The table below lists the band gap and ionisation energy of 9 films with (11-20) faces, all calculated with PBE in GPAW 26.7.0.

| crystal | crystal structure | film | band gap (eV) | ionisation energy (eV) |
|---|---|---|---|---|
| K2HCl(11-20) | R-3m | 4.3 Å | 3.140 | 4.10 |
| Rb2PdC2(11-20) | P-3m1 | 10.9 Å | 1.006 | 2.34 |
| SnGeSiC(11-20) | R3m | 3.8 Å | 0.833 | 4.85 |
| BP(11-20) | R-3m | 8.1 Å | 0.342 | 5.38 |
| Ga2PN(11-20) | R3m | 7.1 Å | 0.981 | 5.27 |
| Al2Ga2BiSbP2(11-20) | – | 8 Å, Bi at the surface | 1.104 | 4.63 |
| Sr2H3I(11-20) | P-3m1 | 4.2 Å | 3.080 | 4.59 |
| Al3As2P(11-20) | P3m1 | 7.9 Å | 1.227 | 5.48 |
| CaCuP(11-20) | P6_3/mmc | 4.0 Å | 0.934 | 3.84 |

The highest ionisation energy belongs to Al3As2P(11-20), with 5.48 eV, and the lowest ionisation energy to Rb2PdC2(11-20), with 2.34 eV. Plotting the ionisation energy against the band gap for this set gives no clear pattern. For the 5 entries that contain phosphorus, the mean ionisation energy comes to 4.92 eV. For all other entries it is 3.97 eV.